## Volumes per atom of crystals of space group P3m1

Calculations with r2SCAN, performed in VASP, provide the volumes per atom of the 8 crystals of space group P3m1 tabulated below. The mean atomic mass is obtained from the formula of each compound and is therefore not an outcome of the calculations.

```
crystal     volume per atom (Å³)  mean atomic mass (u)
ZrW2MoN4                   10.56                 76.36
GaIn5As5N                  25.69                 86.04
ZnSnTeSe                   33.23                 97.67
ScBSb2                     23.13                 74.82
GaIn3N4                    14.59                 58.78
BeCd3TeSe3                 27.34                 88.84
Si7GeC8                    10.52                 22.83
Si2GeSnO8                  20.42                 31.29
```

- The largest volume per atom in the table belongs to ZnSnTeSe (33.23 Å³), whereas the smallest volume per atom is found for Si7GeC8 (10.52 Å³).
- As a rule, though not without exceptions, a larger volume per atom is accompanied by a higher mean atomic mass.
- A counterexample is provided by Si2GeSnO8 and ZrW2MoN4. The former has the larger volume per atom, 20.42 Å³ as opposed to 10.56 Å³, but the lower mean atomic mass, 31.29 u as opposed to 76.36 u.
- The crystals ZrW2MoN4 and Si7GeC8 have nearly the same volume per atom (10.56 Å³ and 10.52 Å³) but clearly different values of mean atomic mass (76.36 u and 22.83 u).